# Table of computed degree of spin polarisation near the Fermi level and net spin moment per atom for crystals that contain oxygen

This table gives calculated values of the degree of spin polarisation near the Fermi level and net spin moment per atom for 6 crystals that contain oxygen. The calculations used PBE and were carried out in CP2K. The atomic positions and cell shapes were taken from earlier relaxations carried out with rev-vdW-DF2. The mean atomic mass follows from the formula of each compound and is included for reference, not as a calculated result.

```
crystal    structure  degree of spin polarisation (%)  mean atomic mass (u)  net moment per atom (μB)
Cr2GePbO6       P4mm                            100.0                 47.98                     0.400
Cr2TeCl2O       Pmm2                             91.7                 53.08                     1.091
Cr2TeBr2O       Pmm2                             90.2                 67.90                     1.083
Cr2TeI2O        Pmm2                             87.7                 83.57                     1.018
CuSn3O4       P4/mmm                             35.9                 60.46                     0.095
Mn3GeO4           Cm                              3.3                 37.68                     1.707
```

The net spin moment per atom does not follow the degree of spin polarisation near the Fermi level in any recognizable way across the crystals listed.